### Calculated minimum optical phonon frequency and band gap for crystals that contain thallium

Logged here are 10 crystals that contain thallium with their minimum optical phonon frequency and band gap, computed at the PBE level using GPAW.

| crystal | min. optical phonon at Γ (cm⁻¹) | band gap (eV) |
|---|---|---|
| Li2AlTl (Heusler) | 124.4 | 0.000 |
| In2TlP3 (I-4m2) | 47.1 | 0.000 |
| AlTlAsP (R3m) | 53.4 | 0.000 |
| MgSc2Tl (Heusler) | 124.1 | 0.000 |
| Tl2O3 (R-3c) | 68.4 | 0.000 |
| RbTl2Bi (Heusler) | 50.4 | 0.000 |
| AlTlH4 (C2/c) | 13.2 | 1.150 |
| TlCdCl3 (cubic perovskite) | -37.0 | 1.820 |
| Tl3BrCl2 (P-6m2) | 20.3 | 2.160 |
| CsTlICl (P4mm) | 21.3 | 2.718 |

The highest minimum optical phonon frequency in the table belongs to Li2AlTl (124.4 cm⁻¹), and the lowest to TlCdCl3 (-37.0 cm⁻¹). There is a general tendency in the table for a larger band gap to go with a lower minimum optical phonon frequency, although it does not hold for every pair.

It does not hold for CsTlICl against AlTlH4: band gap 2.718 eV against 1.150 eV, but minimum optical phonon frequency 21.3 cm⁻¹ against 13.2 cm⁻¹, so the minimum optical phonon frequency of CsTlICl is higher. Averaged over the 3 crystals that contain chlorine, the minimum optical phonon frequency is 1.5 cm⁻¹. For the remainder the average is 68.7 cm⁻¹. Phonon frequencies listed as negative are imaginary frequencies written in the usual way, and they show that this form of the structure is not stable.